The maximum atomic orbital moment, maximum atomic spin moment and density of states near the Fermi level shown in the table for 6 point defects in crystals that contain cobalt are not measured but computed, using PBEsol+SOC as implemented in VASP. The structures used here were not relaxed with the same method but had been relaxed beforehand with r2SCAN.

```
crystal    crystal structure                               defect  max. orbital moment of an atom (μB)  max. spin moment of an atom (μB)  DOS within 0.4 eV of the Fermi level (states/eV per atom)
Co3Si               P6_3/mmc           Al-doped, cell of 24 atoms                                0.047                             1.075                                                      1.366
Fe3Co5Pd2               P3m1                             16.7% Al                                0.100                             2.714                                                      1.190
Co                       fcc           Sb-doped, cell of 27 atoms                                0.078                             1.676                                                      1.162
Co3W                P6_3/mmc           Nb-doped, cell of 24 atoms                                0.014                             0.363                                                      0.884
BaCo2Ge2              I4/mmm                               25% Zn                                0.063                             0.649                                                      0.742
CoPdO2                  R-3m  Co-on-Pd antisite, cell of 28 atoms                                0.238                             1.602                                                      0.508
```

Of all the crystals in the table, the Co-on-Pd antisite in CoPdO2 has the largest maximum atomic orbital moment, at 0.238 μB, whereas Nb-doped Co3W has the smallest maximum atomic orbital moment, at 0.014 μB. If we order the crystals by maximum atomic spin moment, we see that those with a larger maximum atomic spin moment mostly also have a larger maximum atomic orbital moment, though not in every case. A counterexample is provided by Al-doped Co3Si, whose maximum atomic spin moment of 1.075 μB is larger than the 0.649 μB of BaCo2Ge2 with 25% Zn, while its maximum atomic orbital moment (0.047 μB) is nevertheless smaller than the 0.063 μB of BaCo2Ge2 with 25% Zn.